This page collects calculated Debye temperature and maximum zone-centre phonon frequency without LO shift for 12 elemental crystals. The calculations used PBE in CP2K.

| crystal | elastic Debye temperature (K) | max. phonon at Γ, no LO shift (cm⁻¹) |
|---|---|---|
| Au (hcp) | 153.36 | 134 |
| Ru (hcp) | 557.48 | 253 |
| C (P6_3/mmc) | 2228.97 | 1307 |
| Sn (diamond) | 196.91 | 174 |
| Os (hcp) | 475.59 | 218 |
| Sc (hcp) | 359.88 | 224 |
| Re (hcp) | 395.49 | 115 |
| C (diamond) | 2222.61 | 1303 |
| Si (diamond) | 635.36 | 509 |
| Hf (P6/mmm) | 256.28 | 111 |
| Ge (diamond) | 333.13 | 271 |
| Sn (P6_3/mmc) | 197.28 | 180 |

Of all entries, C (P6_3/mmc) has the highest maximum zone-centre phonon frequency without LO shift, 1307 cm⁻¹. Hf has the lowest one, 111 cm⁻¹. Where the maximum zone-centre phonon frequency without LO shift is higher, the Debye temperature is usually higher too. Compare Ge (maximum zone-centre phonon frequency without LO shift 271 cm⁻¹, Debye temperature 333.13 K) with Os (maximum zone-centre phonon frequency without LO shift 218 cm⁻¹, Debye temperature 475.59 K). Here the crystal with the higher maximum zone-centre phonon frequency without LO shift has the lower Debye temperature.